### Bromine-doped crystals compared by gap between filled and empty levels and substitution energy

Here we look at 7 bromine-doped crystals. For each one, the table gives the gap between filled and empty levels and substitution energy, calculated with r2SCAN using VASP.

| crystal | crystal structure | defect | gap between filled and empty levels (eV) | substitution energy (eV) |
|---|---|---|---|---|
| CaCl2 | Pnnm | Br-doped, cell of 24 atoms | 5.75 | 0.5 |
| Ag2HgSnSe2S2 | C2 | Br-doped, cell of 32 atoms | 0.00 | 0.2 |
| Lu2TaNbO8 | P2 | Br-doped, cell of 24 atoms | 0.76 | 6.5 |
| Zn6SeS5 | P3m1 | Br-doped, cell of 48 atoms | 0.00 | 2.3 |
| CuBS2 | I-42d | Br-doped, cell of 32 atoms | 0.05 | 2.2 |
| Cu3TeS3Cl | R3m | Br-doped, cell of 32 atoms | 1.05 | 0.4 |
| SrTiO3 | cubic perovskite | Br-doped, cell of 40 atoms | 0.00 | 6.2 |

The 4 crystals that contain sulfur have a mean gap between filled and empty levels of 0.28 eV. For the others, the mean is 2.17 eV. If you compare the gap between filled and empty levels with the substitution energy, no clear pattern shows up in this table. The defect energies are for neutral defects, with atoms exchanged with the pure elements.